# Crystals that contain antimony and their formation energy, mean nearest-neighbour distance and effective electron mass

I ran 8 crystals that contain antimony through GPAW 26.7.0 at the r2SCAN level. The table gives their formation energy, mean nearest-neighbour distance and effective electron mass.

```
crystal       structure  formation energy (eV/atom)  mean nearest-neighbour distance (Å)  electron mass (mₑ)
KSbO3               R-3                     −1.8115                                2.110               0.445
ZnSiSbAs     I2_12_12_1                     −0.1244                                2.465               0.095
Al4SbAs3           P3m1                     −0.5067                                2.488               0.174
Al3In2SbAs4          Cm                     −0.4612                                2.517               0.087
Al2SbAs           P-4m2                     −0.4201                                2.536               0.187
AlIn2SbAs2        I-4m2                     −0.3774                                2.604               0.044
AlGaIn2Sb4           Cm                     −0.2486                                2.701               0.036
Li3Sb             Fm-3m                     −0.7250                                2.841               0.352
```

KSbO3 has the lowest formation energy here, −1.8115 eV/atom. At the other end is ZnSiSbAs, with −0.1244 eV/atom. There is a rough inverse trend. A higher formation energy mostly comes with a smaller effective electron mass. It doesn't hold for every pair. ZnSiSbAs has a formation energy of −0.1244 eV/atom and AlIn2SbAs2 one of −0.3774 eV/atom. Still, the effective electron mass of ZnSiSbAs (0.095 mₑ) is larger than that of AlIn2SbAs2 (0.044 mₑ). Of these crystals, 5 contain arsenic. Their mean formation energy is −0.3780 eV/atom, against −0.9284 eV/atom for the rest. One caveat: some of these crystals exist only on paper. Whether all of them can be made is not shown by these calculations.